**Calculated density and volume per atom for crystals of three elements**

Table of density and volume per atom, calculated with PBEsol in GPAW 26.7.0, covering 14 crystals of three elements. The column of mean atomic mass was worked out from the formulae, not calculated.

<table>
<tr><th>crystal</th><th>structure</th><th>mean atomic mass (u)</th><th>density (g/cm³)</th><th>volume per atom (Å³)</th></tr>
<tr><td>TiPbS3</td><td>P4mm</td><td>70.25</td><td>5.095</td><td>22.9</td></tr>
<tr><td>SiGeO4</td><td>C222_1</td><td>27.45</td><td>3.152</td><td>14.5</td></tr>
<tr><td>ZrNiGe2</td><td>Pmn2_1</td><td>73.79</td><td>7.766</td><td>15.8</td></tr>
<tr><td>MnCo2Sn</td><td>Heusler</td><td>72.88</td><td>9.401</td><td>12.9</td></tr>
<tr><td>NaCN</td><td>Pmmn</td><td>16.34</td><td>1.742</td><td>15.6</td></tr>
<tr><td>FeBO3</td><td>R-3c</td><td>22.93</td><td>4.290</td><td>8.9</td></tr>
<tr><td>SrCuGe3</td><td>Fmm2</td><td>73.81</td><td>6.249</td><td>19.6</td></tr>
<tr><td>ZrNb2Ga9</td><td>C2/m</td><td>75.38</td><td>7.847</td><td>16.0</td></tr>
<tr><td>Al2CoNi</td><td>Cmmm</td><td>42.90</td><td>6.154</td><td>11.6</td></tr>
<tr><td>CuAgO4</td><td>Amm2</td><td>39.24</td><td>6.238</td><td>10.4</td></tr>
<tr><td>LiAlO2</td><td>P3m1</td><td>16.48</td><td>2.680</td><td>10.2</td></tr>
<tr><td>Al6Au5Pd</td><td>C2/m</td><td>104.43</td><td>10.602</td><td>16.4</td></tr>
<tr><td>Na3SbO3</td><td>I-43m</td><td>34.10</td><td>3.726</td><td>15.2</td></tr>
<tr><td>AuRuGe2</td><td>Pmn2_1</td><td>110.82</td><td>11.373</td><td>16.2</td></tr>
</table>

On the whole, crystals with a larger volume per atom also have a higher mean atomic mass, though not without exception. The trend fails for NaCN and CuAgO4. Although the volume per atom of NaCN is larger (15.6 Å³, against 10.4 Å³), its mean atomic mass is lower, at 16.34 u against 39.24 u. For the 5 entries that contain oxygen, the mean volume per atom comes to 11.8 Å³, against 16.3 Å³ for the others. Range of volume per atom: from 8.9 Å³ for FeBO3 up to 22.9 Å³ for TiPbS3. For ZrNiGe2 and NaCN the volume per atom is almost equal (15.8 Å³, 15.6 Å³), while the mean atomic mass is 73.79 u for the first and 16.34 u for the second.